**A table of densities of states near the Fermi level for crystals that contain boron**

For 8 crystals that contain boron we list here the densities of states near the Fermi level, which were obtained from calculations with PBEsol, carried out in PySCF 2.15.1. Unlike the other columns, the mean atomic mass requires no calculation of this kind, since it is fixed by the formula alone.

```
crystal          mean atomic mass (u)  DOS within 0.2 eV of the Fermi level (states/eV per atom)
CaB3C3 (R3m)                       16                                                        0.3
YB6 (Pm-3m)                        22                                                        0.1
NdB6 (Pm-3m)                       30                                                        0.5
Al3BSbP3 (P3m1)                    38                                                        0.2
YCo3B2 (P6/mmm)                    48                                                        0.6
Ga3BSbP3 (P3m1)                    54                                                        0.2
In3BSbP3 (P3m1)                    71                                                        0.2
WMoB2 (I-4m2)                      75                                                        0.3
```

Among these crystals the density of states near the Fermi level is highest for YCo3B2, at 0.6 states/eV per atom, and lowest for YB6, at 0.1 states/eV per atom. No clear connection between the density of states near the Fermi level and the mean atomic mass can be made out in this table. A mean density of states near the Fermi level of 0.2 states/eV per atom is found for the 3 crystals that contain antimony, and of 0.4 states/eV per atom for the rest.